## Calculated density of states near the Fermi level, Poisson's ratio and bulk modulus of elemental crystals

The following table gives density of states near the Fermi level, Poisson's ratio and bulk modulus for 12 elemental crystals. These are calculated values, obtained with GPAW at the PBEsol level.

| crystal | DOS within 0.2 eV of the Fermi level (states/eV per atom) | Poisson's ratio | bulk modulus (GPa) |
|---|---|---|---|
| Pt (fcc) | 1.78 | 0.3965 | 284.67 |
| Rb (hcp) | 0.90 | 0.3906 | 2.97 |
| Pd (P6_3/mmc) | 2.17 | 0.3901 | 208.62 |
| Pb (diamond) | 0.27 | 0.3665 | 31.30 |
| Li (fcc) | 0.50 | 0.3212 | 13.83 |
| Sc (fcc) | 1.85 | 0.3017 | 54.24 |
| Mg (P6_3/mmc) | 0.43 | 0.2826 | 36.96 |
| Si (I4/mmm) | 0.40 | 0.2783 | 85.63 |
| La (fcc) | 1.77 | 0.2550 | 28.55 |
| Si (P6_3/mmc) | 0.40 | 0.2352 | 93.70 |
| Ge (R-3) | 0.13 | 0.2300 | 65.01 |
| Be (hcp) | 0.06 | 0.0590 | 124.01 |

There is a general tendency for the Poisson's ratio to be higher where the density of states near the Fermi level is higher. Compare La with Pb: density of states near the Fermi level 1.77 states/eV per atom against 0.27 states/eV per atom, Poisson's ratio 0.2550 against 0.3665. Here the higher density of states near the Fermi level comes with a lower Poisson's ratio, contrary to the tendency. At the top of the range for Poisson's ratio is Pt, with 0.3965. At the bottom is Be, with 0.0590.